### Table: degree of spin polarisation near the Fermi level, Fermi velocity and maximum atomic spin moment of crystals of two elements

For 8 crystals of two elements, the degree of spin polarisation near the Fermi level, Fermi velocity and maximum atomic spin moment were calculated with PBEsol using Elk, and the results are collected in the table below. The mean atomic mass needs no calculation, since it follows from the formula alone.

```
crystal  structure  degree of spin polarisation (%)  mean Fermi velocity (×10⁵ m/s)  max. spin moment of an atom (μB)  mean atomic mass (u)
NiAg        P4/mmm                            60.20                            2.50                              0.32                  83.3
CrN      rock salt                            55.09                            2.52                              1.70                  33.0
TiAu     CsCl type                            26.44                            2.72                              0.57                 122.4
TiCo     CsCl type                             6.64                            3.12                              0.66                  53.4
AlCo          R-3m                            24.90                            3.43                              0.63                  43.0
CrSi2     fluorite                            13.48                            3.74                              1.95                  36.1
GdCu     CsCl type                             2.47                            4.29                              6.93                 110.4
CrSb     NiAs type                            22.66                            4.44                              2.52                  86.9
```

The degree of spin polarisation near the Fermi level and the Fermi velocity broadly move in opposite directions. A crystal with a higher degree of spin polarisation near the Fermi level will usually have a lower Fermi velocity, though not always. Compare CrSb with TiCo: CrSb has the higher degree of spin polarisation near the Fermi level (22.66 % against 6.64 %) but the higher Fermi velocity (4.44 ×10⁵ m/s against 3.12 ×10⁵ m/s).